Calculated density of states near the Fermi level, entropy at 298 K and Poisson's ratio for crystals of the Cu3Au type

Values of density of states near the Fermi level, entropy at 298 K and Poisson's ratio for 15 crystals of the Cu3Au type are given below. They were computed with VASP using PBEsol.

| crystal | DOS within 0.2 eV of the Fermi level (states/eV per atom) | entropy at 298 K (J/(K·mol of atoms)) | Poisson's ratio |
|---|---|---|---|
| Cu3Pd | 0.4 | 32.7 | 0.3508 |
| LaPd3 | 0.2 | 41.1 | 0.3175 |
| Pd3Ru | 1.5 | 34.3 | 0.3172 |
| Pd3Pb | 0.3 | 40.8 | 0.3445 |
| AuPt3 | 1.0 | 41.6 | 0.3859 |
| Ti3Al | 0.9 | 26.9 | 0.2521 |
| ScPt3 | 0.7 | 35.5 | 0.2945 |
| Pt3Ru | 1.5 | 37.4 | 0.3233 |
| ZrRh3 | 0.9 | 32.5 | 0.2788 |
| TaRh3 | 0.5 | 31.8 | 0.2559 |
| LaPb3 | 0.7 | 54.0 | 0.3102 |
| NbZn3 | 0.3 | 32.5 | 0.2571 |
| Pt3Pb | 0.3 | 46.6 | 0.3840 |
| PdPt3 | 1.8 | 39.1 | 0.3775 |
| PdIr3 | 1.6 | 36.6 | 0.2967 |

Poisson's ratio: maximum 0.3859 for AuPt3, minimum 0.2521 for Ti3Al. Poisson's ratio and entropy at 298 K tend to rise together across the table. Cu3Pd departs from the tendency relative to LaPb3: Poisson's ratio 0.3508 against 0.3102, entropy at 298 K 32.7 J/(K·mol of atoms) against 54.0 J/(K·mol of atoms). Its entropy at 298 K is thus lower although its Poisson's ratio is higher.